This entry collects change in volume per atom and distance to the site's neighbours for 8 point defects in crystals that contain germanium. The values come from PBEsol calculations carried out in VASP.

```
crystal	crystal structure	defect	change in volume (%)	mean distance to neighbours (Å)
Si2GeSnO8	Pm	Ta-doped, cell of 48 atoms	0.01	2.01
Ge3N4	I-43d	16.7% In	7.25	2.04
GeO2	rutile	25% Sb	11.53	2.05
Si5Ge4C	I-4m2	10% Ga	0.45	2.40
Si3Ge8Sn5	Pm	12.5% P	-0.85	2.51
SiGe2Sn	P3m1	25% In	-0.71	2.57
Co4SiGe3	R3	6.25% Fe, −1% biaxial strain in the (0001) plane	0.04	2.58
Si3Ge5	Cm	16.7% Sb	4.17	2.61
```

In terms of distance to the site's neighbours, Si3Ge5 with 16.7% Sb comes top with 2.61 Å and Ta-doped Si2GeSnO8 bottom with 2.01 Å. Knowing the distance to the site's neighbours of a crystal in this set gives little indication of its change in volume per atom.